Crystals of the CsCl type: calculated shear modulus and density of states near the Fermi level

The following table gives the shear modulus and density of states near the Fermi level for 12 crystals of the CsCl type. These values come from PBEsol calculations carried out in the unnamed plane-wave code.

```
crystal	shear modulus (GPa)	DOS within 0.2 eV of the Fermi level (states/eV per atom)
HfRu	104.6	0.216
VMo	76.5	0.655
LuAu	41.9	0.475
AuPd	37.9	0.647
AuPt	34.6	0.714
InPd	33.6	0.348
GdCu	32.6	0.855
YAu	32.4	0.603
ScAg	32.3	0.839
ZnAg	28.4	0.240
ZnAu	24.4	0.233
LiMg	17.2	0.412
```

Of the crystals in the table, GdCu has the highest density of states near the Fermi level (0.855 states/eV per atom) and HfRu the lowest density of states near the Fermi level (0.216 states/eV per atom). The shear modulus and the density of states near the Fermi level show no clear relation in this set.